Calculated elastic constant C12, elastic constant C11 and lattice parameter a of crystals with the bcc structure

This section collects the elastic constant C12, elastic constant C11 and lattice parameter a of 9 crystals with the bcc structure. Every value was obtained from EAM calculations carried out in LAMMPS 22 Jul 2025.

| crystal | C12 (GPa) | C11 (GPa) | a (Å) |
|---|---|---|---|
| Mg | 36.30 | 35.3 | 3.595 |
| Ag | 102.12 | 94.3 | 3.282 |
| Ti | 109.21 | 120.1 | 3.292 |
| Cu | 123.61 | 131.3 | 2.870 |
| Au | 156.67 | 148.8 | 3.256 |
| Pd | 178.23 | 165.2 | 3.119 |
| Ta | 158.13 | 261.0 | 3.303 |
| Mo | 167.08 | 449.4 | 3.150 |
| W | 204.74 | 514.8 | 3.165 |

The two ends of the range in elastic constant C12 are marked by W, with 204.74 GPa, and by Mg, with 36.30 GPa. In these crystals, a higher elastic constant C12 generally goes along with a higher elastic constant C11. The trend does not hold for every pair. For Pd the elastic constant C12 is 178.23 GPa, higher than the 158.13 GPa of Ta, but the elastic constant C11 of Pd is 165.2 GPa, which is lower than the 261.0 GPa found for Ta.